Calculations with HSEsol in VASP gave minimum direct gaps for 13 crystals that contain silicon. The table collects the results. The structures used here come from an earlier relaxation with PBE. No calculation enters the mean atomic mass. It is fixed by the composition.

| crystal | structure | mean atomic mass (u) | minimum direct gap (eV) |
|---|---|---|---|
| Ti5SiN8 | I-4 | 27.11 | 2.24 |
| BaTiSi3O9 | P-6c2 | 29.53 | 4.79 |
| TiSiO4 | Pmma | 23.32 | 4.91 |
| Si5Ge | P3m1 | 35.51 | 1.99 |
| Si2Ge | P3m1 | 42.93 | 1.78 |
| ZrHfSi2O8 | Pmmm | 37.82 | 3.40 |
| SiGe3 | P-4m2 | 61.49 | 1.08 |
| TiPtSi | half-Heusler | 90.34 | 2.62 |
| TiSiO4 | C2 | 23.32 | 5.52 |
| TiSiN2O | Cc | 23.99 | 3.66 |
| Si11Ge | P-4m2 | 31.80 | 1.18 |
| SiO2 | P6_222 | 20.03 | 7.37 |
| Si2Sn | C2/m | 58.29 | 1.14 |

- Crystals with a higher mean atomic mass mostly have a smaller minimum direct gap. The rule has exceptions.
- One exception is TiPtSi. Its mean atomic mass of 90.34 u exceeds the 31.80 u of Si11Ge. Its minimum direct gap, 2.62 eV, is nevertheless larger than the 1.18 eV of Si11Ge.
- In the table, 6 crystals contain oxygen. Their mean minimum direct gap is 4.94 eV, against 1.72 eV for the rest.